For 10 crystals of space group P-1 I calculated the densities with PBE, running the calculations in VASP. The results are in the table that follows. The mean atomic mass is not a result of the calculations. It follows from the formula.

| crystal | density (g/cm³) | mean atomic mass (u) |
|---|---|---|
| Ba | 3.5 | 137 |
| GeSnTe3 | 5.7 | 115 |
| Nb | 8.6 | 93 |
| Zn3Al | 5.8 | 56 |
| MgZr2N | 5.1 | 55 |
| SrCaF4 | 3.7 | 34 |
| Na4AlO | 1.6 | 22 |
| MgO | 2.9 | 20 |
| Na2B5 | 1.3 | 14 |
| CoH4 | 3.3 | 13 |

Crystals with a higher mean atomic mass mostly have a higher density as well. Compare Ba with Zn3Al. Although Ba has the higher mean atomic mass, 137 u against 56 u, its density of 3.5 g/cm³ is lower than that of Zn3Al, 5.8 g/cm³. I find Ba less dense than Zn3Al even though its atoms are heavier. Each atom occupies 64.51 Å³, against 16.11 Å³ in Zn3Al, and this outweighs the extra mass. A further exception is Na4AlO. Its mean atomic mass is higher than that of CoH4 (22 u against 13 u), yet its density is lower (1.6 g/cm³ against 3.3 g/cm³). Na4AlO is the less dense of the two although its atoms are heavier. The reason is that they take up more room, 23.18 Å³ per atom against 6.26 Å³ for CoH4. Of all the crystals here, Nb has the highest density (8.6 g/cm³), while Na2B5 has the lowest (1.3 g/cm³).